### Computed minimum optical phonon frequency, volume per atom, maximum zone-centre phonon frequency without LO shift and density, crystals of two elements

This table holds minimum optical phonon frequency, volume per atom, maximum zone-centre phonon frequency without LO shift and density of 14 crystals of two elements, each computed with PET-MAD-S 1.6 using UPET.

```
crystal	structure	min. optical phonon at Γ (cm⁻¹)	volume per atom (Å³)	max. phonon at Γ, no LO shift (cm⁻¹)	density (g/cm³)
PaIr3	Cu3Au type	112	17.027	161	19.7
Au3Pt	Cu3Au type	88	17.146	146	19.0
TaMo2	I4/mmm	142	16.424	245	12.6
TaGa3	I4/mmm	100	15.453	228	10.5
CuSn	P4/mmm	53	18.383	105	8.2
GePb3	P-4m2	25	36.632	182	7.9
Zr3In	I4/mmm	119	22.410	199	7.2
TiNi	P2_1/m	149	13.618	256	6.5
Zn2Si	antifluorite	129	16.875	211	5.2
Si3Ge	P-4m2	139	20.752	490	3.1
Si3Ge	P2/m	88	20.774	494	3.1
LiBr	wurtzite	43	24.943	338	2.9
NaN3	R-3m	135	14.348	2200	1.9
Li3Mg	Fm-3m	220	20.939	319	0.9
```

As a rule, though not without exceptions, a crystal with a higher density has a lower maximum zone-centre phonon frequency without LO shift. TaMo2 and GePb3 run against this: TaMo2 has the higher density (12.6 g/cm³ against 7.9 g/cm³), yet its maximum zone-centre phonon frequency without LO shift is higher, 245 cm⁻¹ against 182 cm⁻¹.